### Point defects in crystals that contain gallium: distance to the site's neighbours and change in volume per atom

This table contains calculated distance to the site's neighbours and change in volume per atom for 17 point defects in crystals that contain gallium. Method: MACE-MPA-0. Program: MACE.

```
crystal      crystal structure                      defect  mean distance to neighbours (Å)  change in volume (%)
AlGa                      R-3m                    12.5% Sn                            2.972                 3.381
AlGa2N3                   Imm2                    5.56% Sn                            2.071                 1.530
GaBP2                      R3m  In-doped, cell of 28 atoms                            2.450                 2.124
ScGa2InN4                   Pm   C-doped, cell of 32 atoms                            2.092                 0.581
GaInO3                P6_3/mmc                      25% Pb                            2.315                 3.083
GaP                   wurtzite   O-doped, cell of 36 atoms                            2.153                -2.573
Ga4In2SbAs5                 Cm                    16.7% Mg                            2.619                -0.564
GaAlN2                  Pmc2_1  Hg-doped, cell of 32 atoms                            2.228                 2.071
GaInAsP                     Cm                    16.7% Si                            2.514                 0.384
GaB2P3                  Cmc2_1                      25% Si                            2.228                 8.659
AlGaIn4P6                   Cm  Pb-doped, cell of 48 atoms                            2.685                 0.642
AlGaCu2O4                P-3m1  Cd-doped, cell of 32 atoms                            2.196                 3.681
Ga4CdSb4Se                 R3m  As-doped, cell of 40 atoms                            2.553                -0.281
ScAlGa2O6                   R3  Hf-doped, cell of 40 atoms                            2.090                 0.573
GaAs               zinc blende   B-doped, cell of 32 atoms                            2.202                -2.657
Ga2AsP                   P-4m2   S-doped, cell of 32 atoms                            2.499                 0.133
YScGaN3                   P3m1  Sn-doped, cell of 24 atoms                            2.245                 2.007
```

Of all entries, AlGa with 12.5% Sn has the largest distance to the site's neighbours, 2.972 Å, and AlGa2N3 with 5.56% Sn the smallest distance to the site's neighbours, 2.071 Å. A relation between distance to the site's neighbours and change in volume per atom cannot be made out from these values.